**Table of ionisation energy and electron affinity for films with (100) faces**

The table lists the ionisation energy and electron affinity of 13 films with (100) faces, calculated with r2SCAN in the unnamed plane-wave code. Before these calculations, the crystal structures were relaxed with PBEsol.

| crystal | crystal structure | film | ionisation energy (eV) | electron affinity (eV) |
|---|---|---|---|---|
| Bi2SeO2(100) | I4/mmm | 7.7 Å | 5.0 | 3.27 |
| Cs2NF(100) | Imm2 | 7.4 Å | 4.3 | 3.32 |
| CaSb2(100) | Cmcm | 4.6 Å | 3.9 | 3.74 |
| CeGaNi2As(100) | I4mm | 4.1 Å | 4.0 | 3.98 |
| Al3Ga2Sb5(100) | C2 | 19.4 Å | 4.7 | 4.07 |
| HfPtGe2(100) | Pmn2_1 | 3.8 Å | 4.3 | 4.12 |
| PaSbAs(100) | – | 9 Å, As at the surface | 4.4 | 4.17 |
| HfSi2Ge2SnN8(100) | – | 14 Å, Hf at the surface | 4.3 | 4.33 |
| Mg3Fe3H2F10(100) | – | 10 Å, H at the surface | 4.7 | 4.63 |
| MnCoF4(100) | – | 10 Å, F at the surface | 5.0 | 4.95 |
| MgFeF4(100) | – | 10 Å, F at the surface | 5.0 | 4.96 |
| Al5As2P3(100) | Imm2 | 5.9 Å | 5.7 | 5.13 |
| Mn3Co3Cl2F10(100) | – | 10 Å, Cl at the surface | 5.7 | 5.62 |

Mn3Co3Cl2F10(100) had the largest electron affinity, 5.62 eV, and Bi2SeO2(100) the smallest, 3.27 eV. As a tendency, crystals with a larger electron affinity also showed a higher ionisation energy. One exception was HfSi2Ge2SnN8(100): its electron affinity was larger than that of Bi2SeO2(100) (4.33 eV against 3.27 eV), yet its ionisation energy was lower (4.3 eV against 5.0 eV).